## Table of band gaps for crystals of space group P3m1

We calculated the band gaps of 15 crystals of space group P3m1. The method was HSE06@PBE. The program was GPAW. The results are collected in the table below. All structures had been relaxed in advance. That relaxation used r2SCAN, a different method. The column with the mean atomic mass needs no calculation. You can get it from the formula alone.

| crystal | band gap (eV) | mean atomic mass (u) |
|---|---|---|
| HgPbS2 | 1.4 | 118 |
| MgZnTe2 | 2.1 | 86 |
| InAgAsCl | 1.0 | 83 |
| Cd3HgS4 | 1.5 | 83 |
| SrGaSnH | 0.9 | 69 |
| Zn2Cd2SeS3 | 2.2 | 66 |
| SrGaGeH | 1.1 | 58 |
| AlGaBAs3 | 1.0 | 55 |
| Mg2TeS | 2.3 | 52 |
| Mg3HgS4 | 2.3 | 50 |
| Hf2Si3C5 | 2.0 | 50 |
| Al2BAs3 | 0.9 | 48 |
| SrGaSiH | 1.0 | 47 |
| AlBP2 | 1.3 | 25 |
| BeSiN2 | 4.3 | 16 |

Here one element moves down its group: SrGaSiH 1.0 eV, SrGaGeH 1.1 eV, SrGaSnH 0.9 eV. The band gap does not change in one direction only. Does the mean atomic mass depend on the band gap here? The table gives no clear sign of it. Take the 4 crystals that contain gallium. Their band gap averages 1.0 eV. The other crystals average 1.9 eV. Keep one limit in mind. These calculations do not show whether all of these crystals can be made. Some are known only on paper.